For 7 crystals of three elements, the density and mean nearest-neighbour distance are given in the following table. The values were obtained from calculations with LDA in Quantum ESPRESSO 7.5. It should be kept in mind that the mean atomic mass follows from the formula and is not a result of the calculations.

| crystal | structure | density (g/cm³) | mean atomic mass (u) | mean nearest-neighbour distance (Å) |
|---|---|---|---|---|
| CaCO3 | R-3c | 2.86 | 20.02 | 1.489 |
| B2PN | P3m1 | 3.24 | 16.65 | 1.678 |
| ScAl3N4 | P-43m | 3.42 | 22.74 | 1.914 |
| TlCu4S3 | P4/mmm | 7.19 | 69.34 | 2.396 |
| ZrCoBi | half-Heusler | 10.55 | 119.71 | 2.638 |
| NaZnAs | P4/nmm | 4.74 | 54.43 | 2.683 |
| KMgSb | P4/nmm | 3.48 | 61.72 | 3.087 |

When the crystals are compared in pairs, the one with the larger mean nearest-neighbour distance usually also has the higher mean atomic mass. An exception to this tendency is formed by NaZnAs and TlCu4S3. The mean nearest-neighbour distance of NaZnAs is larger (2.683 Å against 2.396 Å), yet its mean atomic mass (54.43 u) is lower than that of TlCu4S3 (69.34 u). Another exception is seen when KMgSb is compared with ZrCoBi. Although the mean nearest-neighbour distance of KMgSb is larger (3.087 Å versus 2.638 Å), the mean atomic mass of KMgSb is lower, with 61.72 u against 119.71 u.